For 8 crystals of space group P3m1 we calculated the effective electron mass and band gap with PBE, using GPAW, and the results are collected in the table below.

| crystal | electron mass (mₑ) | band gap (eV) |
|---|---|---|
| Cd8TeSe7 | 0.055 | 0.480 |
| ZnCdHgS3 | 0.076 | 0.500 |
| Mg2Zn2TeSe3 | 0.126 | 0.705 |
| YGaN2 | 0.133 | 0.801 |
| Al5InP6 | 0.404 | 1.409 |
| ScAl2BN4 | 0.806 | 2.361 |
| Zn5SnS6 | 0.923 | 0.473 |
| Zn2PbSeS2 | 1.199 | 0.391 |

Across the table, the band gap ranges from 0.391 eV for Zn2PbSeS2 to 2.361 eV for ScAl2BN4. The effective electron mass does not follow the band gap in any evident way here. A similar band gap, 0.480 eV for Cd8TeSe7 and 0.473 eV for Zn5SnS6, does not mean a similar effective electron mass here: the values are 0.055 mₑ and 0.923 mₑ. For the 4 crystals that contain zinc, the mean band gap comes to 0.517 eV, and for the rest it comes to 1.263 eV.